The following table gathers 6 crystals of space group F-43m that contain ruthenium, together with their Fermi velocity, density of states near the Fermi level and maximum atomic spin moment as calculated at the LDA (VWN) level in FLEUR. Before these calculations, all structures were relaxed with a different method, PBEsol. The mean atomic mass in the table is not a result of the calculations, since it follows directly from the chemical formula.

```json
[
  {"crystal": "CoNi2Ru", "mean Fermi velocity (×10⁵ m/s)": 1.4, "DOS within 0.2 eV of the Fermi level (states/eV per atom)": 2.0, "mean atomic mass (u)": 69.35, "max. spin moment of an atom (μB)": 1.495},
  {"crystal": "TaCoNiRu", "mean Fermi velocity (×10⁵ m/s)": 1.7, "DOS within 0.2 eV of the Fermi level (states/eV per atom)": 1.0, "mean atomic mass (u)": 99.91, "max. spin moment of an atom (μB)": 1.516},
  {"crystal": "CoNiCuRu", "mean Fermi velocity (×10⁵ m/s)": 1.2, "DOS within 0.2 eV of the Fermi level (states/eV per atom)": 2.0, "mean atomic mass (u)": 70.56, "max. spin moment of an atom (μB)": 1.663},
  {"crystal": "TiCoNiRu", "mean Fermi velocity (×10⁵ m/s)": 1.5, "DOS within 0.2 eV of the Fermi level (states/eV per atom)": 1.0, "mean atomic mass (u)": 66.64, "max. spin moment of an atom (μB)": 1.732},
  {"crystal": "HfCoNiRu", "mean Fermi velocity (×10⁵ m/s)": 1.8, "DOS within 0.2 eV of the Fermi level (states/eV per atom)": 0.9, "mean atomic mass (u)": 99.30, "max. spin moment of an atom (μB)": 1.742},
  {"crystal": "MnCoRuSi", "mean Fermi velocity (×10⁵ m/s)": 1.8, "DOS within 0.2 eV of the Fermi level (states/eV per atom)": 0.6, "mean atomic mass (u)": 60.76, "max. spin moment of an atom (μB)": 2.820}
]
```

On the whole, the maximum atomic spin moment falls as the density of states near the Fermi level rises: where the density of states near the Fermi level is higher, the maximum atomic spin moment is usually smaller. Contrary to this tendency, CoNiCuRu has a higher density of states near the Fermi level than TaCoNiRu (2.0 states/eV per atom against 1.0 states/eV per atom), while its maximum atomic spin moment is larger (1.663 μB against 1.516 μB). The maximum atomic spin moment ranges from 1.495 μB for CoNi2Ru up to 2.820 μB for MnCoRuSi.